**Calculated distance to the site's neighbours, substitution energy and change in volume per atom of iron-doped crystals**

For 8 iron-doped crystals, the distance to the site's neighbours, substitution energy and change in volume per atom were calculated with MACE-MPA-0+D3(BJ), using MACE. The values are collected below.

| crystal | crystal structure | defect | mean distance to neighbours (Å) | substitution energy (eV) | change in volume (%) |
|---|---|---|---|---|---|
| WMo3S8 | Pmm2 | Fe-doped, cell of 24 atoms | 2.2845 | 2.3 | 0.40 |
| MoS2 | P6_3/mmc | Fe-doped, cell of 24 atoms | 2.2903 | 2.4 | 0.11 |
| Ga3AlAs4 | Pm | Fe-doped, cell of 32 atoms | 2.3791 | 1.6 | -0.85 |
| Ga3In2As4P | R3m | Fe-doped, cell of 30 atoms | 2.3915 | 1.4 | -0.92 |
| Ga3Te2Se | C2/m | Fe-doped, cell of 36 atoms | 2.4851 | 1.5 | -0.07 |
| GaInTe2 | P-6m2 | Fe-doped, cell of 32 atoms | 2.5246 | 1.6 | 0.00 |
| Al2Ru | Fddd | Fe-doped, cell of 48 atoms | 2.5929 | 1.1 | -0.37 |
| IrSi | P2_13 | Fe-doped, cell of 32 atoms | 2.6312 | 0.2 | -0.88 |

Crystals with a larger change in volume per atom mostly have a higher substitution energy as well, though not in every case. Fe-doped Ga3Te2Se and Fe-doped Ga3AlAs4 go the other way. Although the change in volume per atom of Fe-doped Ga3Te2Se is larger (-0.07 % versus -0.85 %), its substitution energy of 1.5 eV is lower than the 1.6 eV found for Fe-doped Ga3AlAs4. The change in volume per atom is largest for Fe-doped WMo3S8 (0.40 %) and smallest for Fe-doped Ga3In2As4P (-0.92 %). For these energies, the defects are taken as neutral and the atoms are exchanged with the pure elements.